Listed below are 8 crystals of space group Pmmm that contain germanium with their lattice parameter c and density, each worked out in SIESTA with PW91.

| crystal | c (Å) | density (g/cm³) |
|---|---|---|
| V2SiGe | 4.429 | 6.046 |
| Zr2SiGe | 5.020 | 6.180 |
| Hf3GeO8 | 6.815 | 8.379 |
| GeSn3O8 | 6.804 | 6.271 |
| Si3GeO8 | 6.103 | 4.607 |
| Ti3GeO8 | 6.542 | 4.531 |
| Ta2SiGe | 4.799 | 11.591 |
| Hf2SiGe | 4.990 | 10.225 |

In this table, the lattice parameter c and the density show no clear relation to each other. Looking down the lattice parameter c column, the largest value belongs to Hf3GeO8 (6.815 Å) and the smallest to V2SiGe (4.429 Å).